The following table gives calculated density of states near the Fermi level and substitution energy for 12 point defects in crystals that contain tellurium. The calculations used PBE+D3(BJ) and were carried out in VASP 6.6.1.

```
crystal     crystal structure                                                                 defect  DOS within 0.4 eV of the Fermi level (states/eV per atom)  substitution energy (eV)
Sc2TeSe                  P3m1                                              S-doped, cell of 36 atoms                                                      0.561                    -1.677
NbSnTe4                  P2/m                                             Pt-doped, cell of 24 atoms                                                      0.473                    -0.115
PtTe                     R-3m                                             Au-doped, cell of 28 atoms                                                      0.449                     0.595
Ti3Te2Se4               P-3m1                                             Sb-doped, cell of 36 atoms                                                      0.427                     0.871
ZrTe2               CdI2 type  Bi-doped, −0.75% biaxial strain in the (0001) plane, cell of 27 atoms                                                      0.401                     1.346
Pt3Te4                   R-3m                                             Cl-doped, cell of 28 atoms                                                      0.383                     0.461
NbW3Te8                    Pm                                             Sn-doped, cell of 48 atoms                                                      0.375                     2.821
WMoTe4                 P2_1/m                                             Bi-doped, cell of 24 atoms                                                      0.367                     0.953
HfTiTe2Se2               P2/m                                             Br-doped, cell of 24 atoms                                                      0.357                    -0.318
NaAlTe2                  Amm2                                             As-doped, cell of 36 atoms                                                      0.342                     0.487
ZrTiTe2Se2                 Pm                                              P-doped, cell of 24 atoms                                                      0.341                     1.210
Pt3TeSe5                 P3m1                                             Sb-doped, cell of 36 atoms                                                      0.312                     0.052
```

Of the crystals listed, S-doped Sc2TeSe has the highest density of states near the Fermi level (0.561 states/eV per atom) and Sb-doped Pt3TeSe5 has the lowest density of states near the Fermi level (0.312 states/eV per atom). The density of states near the Fermi level and the substitution energy of these crystals do not follow each other in any clear way. The pure elements serve as the source and sink for exchanged atoms, and all defects are neutral.